### The surface energy and band gap of films that contain tellurium

Below are 12 films that contain tellurium. For each, the surface energy and band gap were calculated. The calculations used PBEsol in VASP 6.6.1.

| crystal | crystal structure | film | surface energy (J/m²) | band gap (eV) |
|---|---|---|---|---|
| PtSnTe4(100) | C2/m | 10.9 Å | 0.13 | 0.000 |
| Nb2Te3(100) | C2/m | 12.4 Å | 0.16 | 0.000 |
| ZnCd3HgTe5(010) | Cm | 9.1 Å | 0.25 | 1.278 |
| LiAgTe(110) | half-Heusler | 6.9 Å | 0.30 | 0.714 |
| GeSnTeSe(11-20) | R3m | 8.3 Å | 0.32 | 0.562 |
| TeSe(100) | C2 | 5.6 Å | 0.33 | 0.000 |
| Sb4Te3S3(010) | Cm | 6.1 Å | 0.33 | 0.000 |
| GeBi2Te2Se2(10-11) | R-3m | 7.1 Å | 0.35 | 0.000 |
| MgZnTe2(11-20) | R3m | 6.6 Å | 0.35 | 1.812 |
| CdAg2SiTe4(100) | I-42m | 12.5 Å | 0.45 | 0.811 |
| Zn5TeS4(100) | I-4m2 | 5.9 Å | 0.48 | 1.283 |
| PtTeSe(010) | P2_1/m | 5.9 Å | 0.88 | 0.000 |

Knowing the surface energy of a crystal in this table says little about its band gap.